The numbers in this table are calculated, not measured: densities of states near the Fermi level for 9 crystals that contain germanium, from PBE+SOC runs in GPAW. All geometries had been relaxed with r2SCAN before this step. Mean atomic mass comes straight from the formula, not from the calculations.

| crystal | DOS within 0.2 eV of the Fermi level (states/eV per atom) | mean atomic mass (u) |
|---|---|---|
| Ti2SiGe (Pmmm) | 0.60 | 49.1 |
| Ru3SiGe4 (P3m1) | 0.73 | 77.7 |
| Si4GeC (P3m1) | 0.05 | 32.8 |
| Pd6Si2Ge (P-62m) | 0.21 | 85.3 |
| W2SiGe (Pmmm) | 0.67 | 117.1 |
| PdPtSiGe (Pmc2_1) | 0.25 | 100.6 |
| TiNbGe2 (Cmmm) | 0.55 | 71.5 |
| GeSn4C (P3m1) | 0.32 | 93.2 |
| TiTaSi2Ge2 (F222) | 0.29 | 71.7 |

Density of states near the Fermi level and mean atomic mass look unrelated in this set, at least as far as we can tell from the table. Of all crystals in the table, Ru3SiGe4 has the highest density of states near the Fermi level (0.73 states/eV per atom) and Si4GeC the lowest density of states near the Fermi level (0.05 states/eV per atom).